Tabulated are calculated maximum gap near the Fermi level, distance to the site's neighbours and change in volume per atom (PBEsol, the unnamed code) for 13 aluminium-doped crystals.

```
crystal    crystal structure                      defect  max. gap near the Fermi level (eV)  mean distance to neighbours (Å)  change in volume (%)
MgZn2Te3                Imm2  Al-doped, cell of 30 atoms                                1.44                            2.673                  1.50
LaLuY2O6                  Pm  Al-doped, cell of 30 atoms                                3.94                            2.367                 -0.27
Zn2SeS                   R3m  Al-doped, cell of 28 atoms                                1.36                            2.350                  1.86
CdZnS2                   R3m  Al-doped, cell of 32 atoms                                1.08                            2.330                  1.39
Rb2SnCl6               Fm-3m  Al-doped, cell of 36 atoms                                2.41                            2.314                 -2.16
PtN2                    Pa-3  Al-doped, cell of 48 atoms                                1.45                            2.045                 -0.22
ScN              zinc blende  Al-doped, cell of 32 atoms                                2.26                            1.947                 -1.75
GaAgO2                  R-3m  Al-doped, cell of 52 atoms                                0.72                            1.931                 -0.63
Ge3Sn3N8                  Pm  Al-doped, cell of 28 atoms                                0.78                            1.880                  0.74
BaZr2SnO6               Pmm2  Al-doped, cell of 40 atoms                                2.71                            1.835                  0.66
MgZn5O6                   Cm  Al-doped, cell of 36 atoms                                1.08                            1.801                 -0.01
LuScSi2O7                 C2  Al-doped, cell of 44 atoms                                4.63                            1.756                  1.12
SiO2                  C222_1  Al-doped, cell of 36 atoms                                5.39                            1.737                  4.36
```

Distance to the site's neighbours and maximum gap near the Fermi level show no clear relation in this table.